**Crystals of four elements, calculated volume per atom and net spin moment per atom**

For 11 crystals of four elements, volume per atom and net spin moment per atom were calculated with PBE using VASP 6.6.1. The results are tabulated below. Mean atomic masses are taken from the formulas, not from the calculations.

| crystal | structure | mean atomic mass (u) | volume per atom (Å³) | net moment per atom (μB) |
|---|---|---|---|---|
| Fe3CoNi2B6 | Amm2 | 34 | 7.9 | 0.2 |
| K2FeAgF6 | Fm-3m | 36 | 16.5 | 0.5 |
| Zr2TiNbO8 | P-4m2 | 38 | 11.0 | 0.0 |
| CoCu2SiS4 | I-42m | 43 | 17.8 | 0.4 |
| La3MnAl2O9 | P4/mmm | 45 | 11.4 | 0.3 |
| Ba2ZrMnO6 | P4/mmm | 52 | 13.7 | 0.3 |
| Hf2Ti2Mn2Si5 | Ibam | 64 | 14.9 | 0.0 |
| Hf2CoNi3Si4 | P-4m2 | 70 | 13.6 | 0.1 |
| La2V2ZnGa8 | I4/mmm | 77 | 19.8 | 0.0 |
| CaMnBiAs | I4/mmm | 95 | 24.5 | 0.0 |
| Tl2NiAuSn2 | Pna2_1 | 150 | 24.3 | 0.0 |

Where the volume per atom is larger, the mean atomic mass is mostly higher as well. One exception is CoCu2SiS4 compared with Hf2CoNi3Si4: its volume per atom is larger (17.8 Å³ against 13.6 Å³), but its mean atomic mass is lower (43 u against 70 u). Whether every crystal listed here can be made is not settled by these calculations. Some are known only on paper.